The table below lists the formation energy, lattice parameter a and band gap of 9 crystals with the zinc-blende structure, all calculated with vdW-DF-cx in SIESTA.

```
crystal  formation energy (eV/atom)  a (Å)  band gap (eV)
PtGe                         0.0244  5.590            0.0
GaS                         -0.3302  5.900            0.0
MgSe                        -1.2949  6.006            2.7
SiC                         -0.2471  4.390            1.3
SiGe                         0.0280  5.599            0.6
ZrSi                         0.4768  6.038            0.0
BN                          -1.6268  3.629            4.5
InSe                        -0.2467  6.554            0.0
BaS                         -2.0719  6.984            2.9
```

The band gap and the formation energy mostly pull in opposite directions here: a larger band gap usually comes with a lower formation energy. SiGe goes against this: its band gap is larger than that of GaS (0.6 eV against 0.0 eV), yet its formation energy is higher (0.0280 eV/atom against -0.3302 eV/atom).